The 14 films with (110) faces that contain oxygen in the table below are compared by their ionisation energy, electron affinity, band gap and surface energy, which were computed with GPAW 26.7.0 at the PBEsol level.

```
crystal,crystal structure,film,ionisation energy (eV),electron affinity (eV),band gap (eV),surface energy (J/m²)
Zn2SO(110),P4/mmm,9.5 Å,5.46,4.9,0.565,-0.08
Ta2O5(110),Cmmm,7.3 Å,6.66,4.0,2.698,0.67
CdO(110),zinc blende,10.8 Å,5.78,5.4,0.413,0.81
YVO4(110),I4_1/amd,10.1 Å,7.57,4.8,2.733,0.81
Ba2CaMoO6(110),Fm-3m,8.8 Å,5.16,3.3,1.880,0.96
SnO2(110),rutile,6.7 Å,7.79,6.6,1.205,1.06
Lu2Si2O7(110),C2/m,15.9 Å,6.65,2.6,4.086,1.07
GeSnO4(110),I4_1md,9.2 Å,8.06,6.3,1.718,1.08
GeO2(110),rutile,15.7 Å,7.82,6.4,1.413,1.11
Ti2N2O(110),Cmc2_1,5.1 Å,4.88,2.6,2.320,1.21
ZrSiO4(110),F-43m,5.8 Å,5.39,4.2,1.208,1.40
MgTa2O6(110),Pmn2_1,8.9 Å,8.29,5.3,2.990,1.52
Sr2InPO6(110),Fm-3m,8.2 Å,5.15,5.0,0.195,1.65
BeO(110),P4_2/mnm,11.4 Å,4.30,2.8,1.462,4.66
```

The two ends of the range of ionisation energy are MgTa2O6(110), with the highest ionisation energy of 8.29 eV, and BeO(110), with the lowest ionisation energy of 4.30 eV. In most cases, the crystals with a higher ionisation energy are also the ones whose electron affinity is larger, so the two properties tend to rise together.

When Lu2Si2O7(110) and Sr2InPO6(110) are compared, the tendency is reversed: Lu2Si2O7(110) has the higher ionisation energy, 6.65 eV against 5.15 eV, yet its electron affinity is smaller, 2.6 eV against 5.0 eV. In terms of ionisation energy, Ba2CaMoO6(110) and Sr2InPO6(110) are almost the same (5.16 eV against 5.15 eV), whereas their electron affinity is clearly different (3.3 eV against 5.0 eV).